**Calculated elastic constant C33, effective electron mass and elastic constant C44 of crystals that contain nitrogen**

All values of elastic constant C33, effective electron mass and elastic constant C44 in the table refer to 7 crystals that contain nitrogen and were computed with VASP at the r2SCAN level.

| crystal | structure | C33 (GPa) | electron mass (mₑ) | C44 (GPa) |
|---|---|---|---|---|
| AlGa2N3 | I-4m2 | 289 | 0.23 | 172.4 |
| MgZrN2 | P3m1 | 357 | 0.84 | 37.6 |
| AlN | wurtzite | 387 | 0.31 | 124.0 |
| YScGaN3 | P3m1 | 400 | 0.38 | 58.6 |
| ScAlN2 | P4/mmm | 410 | 0.28 | 217.8 |
| CaTaNO2 | P4/mmm | 464 | 0.40 | 106.5 |
| Sc2AlN3 | P-3m1 | 505 | 0.33 | 149.7 |

- In general, a higher elastic constant C44 goes along with a smaller effective electron mass in this set.
- This trend does not hold for every pair, however. Of ScAlN2 and AlGa2N3, ScAlN2 has the higher elastic constant C44 (217.8 GPa against 172.4 GPa), yet its effective electron mass (0.28 mₑ) is larger than that of AlGa2N3 (0.23 mₑ).
- Of all entries, MgZrN2 shows the largest effective electron mass, 0.84 mₑ, and AlGa2N3 the smallest, 0.23 mₑ.
- For the 4 crystals that contain aluminium, the mean effective electron mass amounts to 0.29 mₑ, whereas the other crystals have a mean of 0.54 mₑ.